Mean nearest-neighbour distance and surface energy for a set of films that contain germanium

The 10 films that contain germanium in the table are listed with their mean nearest-neighbour distance and surface energy. These were obtained from calculations with PET-OMAD-S in UPET.

| crystal | crystal structure | film | mean nearest-neighbour distance (Å) | surface energy (J/m²) |
|---|---|---|---|---|
| K3AuGe4(100) | Pmmn | 16.4 Å | 2.807 | 0.301 |
| GeSnTeS(11-20) | R3m | 6.2 Å | 2.584 | 0.458 |
| Si2Ge3Pb(100) | I-4m2 | 4.1 Å | 2.507 | 0.716 |
| SiGeC(11-20) | P3m1 | 10.0 Å | 1.926 | 0.849 |
| SnGeSiC(11-20) | R3m | 5.7 Å | 2.046 | 1.230 |
| RhGe(001) | P2_13 | 7.3 Å | 2.471 | 1.249 |
| SiGeN2O(001) | P2_1 | 14.4 Å | 1.701 | 1.557 |
| MoGe2(110) | I4/mmm | 7.1 Å | 2.618 | 1.665 |
| WGe2(100) | I4/mmm | 10.0 Å | 2.646 | 2.135 |
| MoSiGe(010) | P2_1/m | 6.8 Å | 2.490 | 2.225 |

The surface energy ranges from 0.301 J/m² for K3AuGe4(100) to 2.225 J/m² for MoSiGe(010). Between the surface energy and the mean nearest-neighbour distance there is no clear relation in this data.